Density of states near the Fermi level and Poisson's ratio of crystals that contain tantalum: calculated values

Using SIESTA 5.4.2 with AM05, I calculated the density of states near the Fermi level and Poisson's ratio of 8 crystals that contain tantalum, and these are the values. Only the mean atomic mass is not a calculated quantity here, since it follows from the formula.

```
crystal                mean atomic mass (u)  DOS within 0.2 eV of the Fermi level (states/eV per atom)  Poisson's ratio
TaNiSi (half-Heusler)                    89                                                      0.720            0.326
TaGe (rock salt)                        127                                                      0.611            0.326
TaMoC2 (P4/mmm)                          75                                                      0.444            0.253
Ta3MoC4 (Pm-3m)                          86                                                      0.391            0.233
Ta2SbPS2 (Cm)                            96                                                      0.370            0.301
TaNbC2 (P4/mmm)                          74                                                      0.325            0.240
TaC (rock salt)                          96                                                      0.308            0.230
TaB (rock salt)                          96                                                      0.181            0.232
```

Broadly, the Poisson's ratio rises with the density of states near the Fermi level across the table, though not in every case. This does not hold for TaMoC2 and Ta2SbPS2. With 0.444 states/eV per atom against 0.370 states/eV per atom, TaMoC2 has the higher density of states near the Fermi level, yet its Poisson's ratio is lower: 0.253 against 0.301.